Calculated transverse speed of sound, elastic constant C33 and shear modulus of crystals of space group R3m

For 13 crystals of space group R3m, the transverse speed of sound, elastic constant C33 and shear modulus given below were calculated at the SevenNet-l3i5 level using SevenNet 0.13.0.

| crystal | transverse speed of sound (km/s) | C33 (GPa) | shear modulus (GPa) |
|---|---|---|---|
| Hg5Te4S | 1.26 | 60.4 | 11.8 |
| MgHg3Se2S2 | 1.50 | 74.2 | 14.2 |
| Si3Ge7 | 2.80 | 118.5 | 34.0 |
| CaHfO2F2 | 3.02 | 168.2 | 58.4 |
| Mg3GaInO6 | 3.42 | 204.1 | 51.1 |
| TiNbSiC | 3.52 | 257.6 | 68.8 |
| Zn3Al2O6 | 3.32 | 315.6 | 52.7 |
| Zr2Hf2CN2 | 3.00 | 328.9 | 87.5 |
| Hf4VCN4 | 2.97 | 366.1 | 107.6 |
| NbSi7C8 | 5.30 | 408.2 | 102.6 |
| Hf2TiNb2C5 | 4.26 | 450.4 | 168.5 |
| CoPdSO | 2.22 | 459.7 | 33.0 |
| TiWCN | 2.89 | 464.0 | 87.6 |

As a rule, though not without exception, the crystals with a higher elastic constant C33 also show a higher shear modulus. The tendency does not hold for CoPdSO compared with TiNbSiC. Although the elastic constant C33 of CoPdSO is higher, 459.7 GPa as opposed to 257.6 GPa, its shear modulus of 33.0 GPa is lower than the 68.8 GPa of TiNbSiC.